For 10 oxygen vacancies, the table gives the gap between filled and empty levels and maximum atomic spin moment that HSE06 calculations in VASP yield. The crystal structures come from an earlier relaxation with PBEsol.

```
crystal     crystal structure                                               defect  gap between filled and empty levels (eV)  max. spin moment of an atom (μB)
MgNiO3                    R-3                          O vacancy, cell of 39 atoms                                       2.3                             0.820
MnH2O2                      –                   O vacancy, sheet, cell of 34 atoms                                       1.7                             4.598
Ba2ZrTiO6                P4mm           O vacancy (next to 2 Zr), cell of 29 atoms                                       0.3                             0.002
CoSnBi2O6                  R3            O vacancy (site 2 of 2), cell of 29 atoms                                       1.7                             2.719
WO3                    P2_1/c            O vacancy (site 1 of 6), cell of 31 atoms                                       0.0                             0.000
BaTiO3                   Amm2           O vacancy (next to 1 Ti), cell of 29 atoms                                       0.0                             0.291
Cr3AlCl4O4                  –    O vacancy (next to 4 Cr), sheet, cell of 23 atoms                                       1.7                             2.951
HfTi3O8                  Cmmm            O vacancy (site 3 of 3), cell of 23 atoms                                       0.1                             0.336
FeBO3                    R-3c                          O vacancy, cell of 39 atoms                                       0.4                             4.235
V2NiTe2O10                P-1  O vacancy (next to 1 Ni and 2 Te), cell of 29 atoms                                       1.5                             1.705
```

The mean gap between filled and empty levels is 0.1 eV among the 3 crystals that contain titanium, compared with 1.3 eV among the others. Crystals with a larger maximum atomic spin moment mostly have a larger gap between filled and empty levels as well. The O vacancy in FeBO3 runs against this tendency: its maximum atomic spin moment is larger than that of the O vacancy in MgNiO3 (4.235 μB against 0.820 μB), yet its gap between filled and empty levels is smaller (0.4 eV against 2.3 eV).